Crystals of space group Pm-3m that contain chlorine, calculated effective electron mass and band gap

Calculated effective electron mass and band gap of 7 crystals of space group Pm-3m that contain chlorine (PBE, FLEUR MaX-R8.1). The structures used here were relaxed with PBEsol in advance.

```
crystal	electron mass (mₑ)	band gap (eV)
Rb4ClF3	0.48	5.264
Cs3KCl4	0.44	4.823
CsK3Cl4	0.45	4.714
Li4I3Cl	0.38	4.256
Mg3NCl3	0.25	2.486
Mg3PCl3	0.35	2.357
Sr3PCl3	0.43	1.577
```

Effective electron mass and band gap tend to rise together. Compared with Mg3NCl3, Sr3PCl3 has the larger effective electron mass (0.43 mₑ against 0.25 mₑ), yet its band gap of 1.577 eV is smaller than the 2.486 eV of Mg3NCl3. The effective electron mass ranges from 0.25 mₑ for Mg3NCl3 to 0.48 mₑ for Rb4ClF3.